This table collects calculated maximum shift of a host atom, defect formation energy and outward shift of the neighbours for 6 point defects in crystals that contain nitrogen, obtained with PET-MAD-S 1.6 in UPET.

```
crystal    crystal structure                                               defect  max. shift of a host atom (Å)  defect formation energy (eV)  mean outward shift of neighbours (Å)
HfTi7N4                 Amm2            N vacancy (site 1 of 3), cell of 23 atoms                          0.032                         4.824                                  0.02
ZrHfN2                P4/mmm  N vacancy (next to 2 Hf and 4 Zr), cell of 31 atoms                          0.034                         3.129                                  0.01
Nb2CN                   R-3m                         Nb vacancy, cell of 27 atoms                          0.140                         2.447                                  0.02
YSc2N3                 P-3m1           N vacancy (next to 6 Sc), cell of 23 atoms                          0.079                         4.345                                  0.08
Ga2PN                    R3m                   Ga-on-P antisite, cell of 28 atoms                          0.189                         2.444                                  0.05
Al2Ga2PN3               P3m1           Ga vacancy (4-fold site), cell of 31 atoms                          0.217                         6.052                                  0.14
```

Crystals with a larger outward shift of the neighbours mostly have a larger maximum shift of a host atom as well. Compared with the N vacancy in ZrHfN2, the N vacancy in HfTi7N4 has a larger outward shift of the neighbours (0.02 Å against 0.01 Å) but a smaller maximum shift of a host atom (0.032 Å against 0.034 Å), which runs against the trend. The largest outward shift of the neighbours belongs to the Ga vacancy in Al2Ga2PN3, at 0.14 Å, while the N vacancy in ZrHfN2 has the smallest, at 0.01 Å. The defects are neutral, and their energies are given for atoms exchanged with the pure elements.